### Point defects in crystals that contain copper: substitution energy and density of states near the Fermi level

The table lists the substitution energy and density of states near the Fermi level of 10 point defects in crystals that contain copper, calculated with r2SCAN in the unnamed code.

| crystal | crystal structure | defect | substitution energy (eV) | DOS within 0.4 eV of the Fermi level (states/eV per atom) |
|---|---|---|---|---|
| Cu3SbSe4 | I-42m | Hf-doped, cell of 32 atoms | −3.01 | 0.40 |
| Cu3BiSe4 | I-42m | Sn-doped, cell of 32 atoms | −0.89 | 0.53 |
| Th8Cd3Cu | P422 | Al-doped, cell of 24 atoms | −0.58 | 1.10 |
| CuSn | NiAs type | Au-doped, cell of 32 atoms | −0.27 | 0.29 |
| Cu6PtAs | Fm-3m | Pd-doped, cell of 32 atoms | 0.29 | 0.32 |
| MgCu3Se2S2 | P3m1 | Ga-doped, cell of 32 atoms | 0.51 | 0.57 |
| SrCu2Sb2 | Cmme | Si-doped, cell of 30 atoms | 0.59 | 0.29 |
| BaCu4As2 | R-3m | Si-doped, cell of 28 atoms | 0.64 | 0.27 |
| CuAsS | Pnma | Br-doped, cell of 24 atoms | 0.81 | 0.18 |
| CaCuO2 | P4/mmm | Cl-doped, cell of 32 atoms | 2.09 | 0.16 |

At 1.10 states/eV per atom, the density of states near the Fermi level of Al-doped Th8Cd3Cu is the highest in the set. Cl-doped CaCuO2 has the lowest, 0.16 states/eV per atom. The density of states near the Fermi level and the substitution energy mostly move in opposite directions across the table. Compare Al-doped Th8Cd3Cu and Hf-doped Cu3SbSe4. The density of states near the Fermi level of Al-doped Th8Cd3Cu is higher, 1.10 states/eV per atom against 0.40 states/eV per atom, yet its substitution energy of −0.58 eV is higher than the −3.01 eV of Hf-doped Cu3SbSe4.